Screening results: minimum optical phonon frequency and elastic constant C11 for crystals of four elements

This table brings together the minimum optical phonon frequency and elastic constant C11 of 10 crystals of four elements. The numbers come from calculations with PET-OMat-S in UPET 0.3.1.

```
crystal	structure	min. optical phonon at Γ (cm⁻¹)	C11 (GPa)
TiNbAl2Ru4	P4/mmm	144	342.7
ZrCr2MoN4	P3m1	127	342.6
Ti2NbCN2	P3m1	121	461.5
MnAl2ReGe2	P-4m2	93	191.9
La2AlNiO6	R-3	78	198.8
Ba2Cu3As2O2	I4/mmm	71	126.5
Al7Ni2Cu3Ru2	P4mm	60	205.4
Co2Pt2SnSb	R3m	36	136.8
Ga2B3SbN6	P3m1	35	317.6
VGeSnC	P-4m2	34	102.9
```

There is a general tendency for a higher elastic constant C11 to come with a higher minimum optical phonon frequency, with some exceptions. Compare MnAl2ReGe2 with Ga2B3SbN6: the minimum optical phonon frequency is higher for MnAl2ReGe2 (93 cm⁻¹ against 35 cm⁻¹), while the elastic constant C11 is lower (191.9 GPa against 317.6 GPa). TiNbAl2Ru4 stands out with the highest minimum optical phonon frequency in the table (144 cm⁻¹), and VGeSnC has the lowest minimum optical phonon frequency (34 cm⁻¹).

Calculations like these don't tell us whether all of these crystals can actually be made, and some of them exist only on paper.